## Effective electron mass and minimum direct gap in a set of crystals that contain nitrogen

For 11 crystals that contain nitrogen, the table lists the effective electron mass and minimum direct gap as computed with LDA. I ran all calculations in CP2K 2026.2. For the crystal structures, I relied on a prior relaxation performed with r2SCAN.

| crystal | structure | electron mass (mₑ) | minimum direct gap (eV) |
|---|---|---|---|
| AlIn3N4 | Pm | 0.07 | 0.393 |
| In2BN3 | P6_3mc | 0.09 | 0.456 |
| AlGaIn2N4 | Pm | 0.11 | 0.692 |
| AlGa5N6 | R3 | 0.20 | 2.242 |
| Ga3AlN4 | Cm | 0.21 | 2.389 |
| YAl4Ga3N8 | Cm | 0.26 | 2.668 |
| Ge3N4 | P31c | 0.27 | 2.439 |
| ScAl4Ga3N8 | Cm | 0.27 | 3.099 |
| Al5BN6 | P3m1 | 0.39 | 4.357 |
| Sc5Al3N8 | P3m1 | 0.57 | 1.796 |
| Al2BN3 | P3m1 | 0.68 | 4.716 |

In general, the minimum direct gap is larger where the effective electron mass is larger, although the trend is not strict. An exception is found for Sc5Al3N8 and YAl4Ga3N8: the effective electron mass of Sc5Al3N8 is larger (0.57 mₑ against 0.26 mₑ), yet its minimum direct gap is smaller (1.796 eV against 2.668 eV). Averaged over the 3 crystals that contain indium, the effective electron mass is 0.09 mₑ. The remaining crystals average 0.36 mₑ.